Calculations with LDA in GPAW were carried out for 11 crystals that contain fluorine. The table gives the resulting minimum direct gaps. The mean atomic mass is not a product of the calculations. It is fixed by the chemical formula.

| crystal | minimum direct gap (eV) | mean atomic mass (u) |
|---|---|---|
| Cs2HfF6 (P-3m1) | 7.49 | 62.0 |
| CaLiF3 (cubic perovskite) | 6.65 | 20.8 |
| RbLaF4 (R-3m) | 6.59 | 50.1 |
| Cs2SnF6 (P-3m1) | 5.68 | 55.4 |
| CsGaF4 (I-4m2) | 5.68 | 46.4 |
| SiPbF6 (R-3) | 5.58 | 43.7 |
| NaF (P6_3/mmc) | 5.54 | 21.0 |
| SrBrF (P4/nmm) | 4.88 | 62.2 |
| MoF6 (Im-3m) | 4.59 | 30.0 |
| RbNaPb2F6 (P4/mmm) | 3.27 | 63.7 |
| MgCdPF (P-6m2) | 0.96 | 46.7 |

Comparing the minimum direct gap with the mean atomic mass across the table reveals no clear pattern. A similar minimum direct gap does not imply a similar mean atomic mass: CaLiF3 (6.65 eV) and RbLaF4 (6.59 eV) have values of the mean atomic mass of 20.8 u and 50.1 u. The minimum direct gap ranges from 0.96 eV for MgCdPF to 7.49 eV for Cs2HfF6.